### Crystals that contain magnesium: elastic constant C12, static permittivity, birefringence and density

The following values of elastic constant C12, static permittivity, birefringence and density were obtained by calculation for 14 crystals that contain magnesium. All calculations used PBE as implemented in VASP.

```
crystal	structure	C12 (GPa)	static relative permittivity	birefringence, extraordinary less ordinary index	density (g/cm³)
Li2MgC2O6	R-3	24.24	8.2	-0.1696	2.471
MgTe	wurtzite	28.01	8.0	0.0256	3.660
MgTe	zinc blende	29.07	8.0	0.0000	3.661
MgSe	rock salt	34.16	19.3	0.0000	4.114
BaMgS2	R-3m	42.98	18.2	0.0569	3.747
Mg4Al6SO12	I-43m	80.01	5.6	0.0000	2.506
MgO	wurtzite	94.84	6.1	0.0289	2.756
MgO	zinc blende	102.21	6.0	0.0000	2.737
MgHfO3	R3m	107.81	18.5	-0.0414	5.893
Mg2HfGeO6	R3	125.37	14.4	0.0371	6.058
Mg2ZrGeO6	R3	127.31	15.6	0.0302	4.700
MgZrO3	R-3	128.48	16.6	-0.1780	4.576
MgHfO3	R-3	129.19	14.9	-0.1464	7.127
MgZnAl4O8	F-43m	145.15	8.9	0.0000	3.963
```

The highest elastic constant C12 in the table is that of MgZnAl4O8, at 145.15 GPa, and the lowest is that of Li2MgC2O6, at 24.24 GPa. The data show that a higher density is usually found alongside a higher elastic constant C12. Compared with MgSe, MgO (zinc blende) has a higher elastic constant C12, 102.21 GPa against 34.16 GPa. Its density, however, is lower: 2.737 g/cm³ against 4.114 g/cm³. MgZnAl4O8 and MgHfO3 (R3m) form a further pair that does not follow the tendency. For MgZnAl4O8 the elastic constant C12 is 145.15 GPa and for MgHfO3 (R3m) it is 107.81 GPa, so the elastic constant C12 of MgZnAl4O8 is higher. The density of MgZnAl4O8, 3.963 g/cm³, is still lower than that of MgHfO3 (R3m), 5.893 g/cm³. Of the crystals listed, 10 contain oxygen. Their mean elastic constant C12 is 106.46 GPa, while that of the others is 33.55 GPa.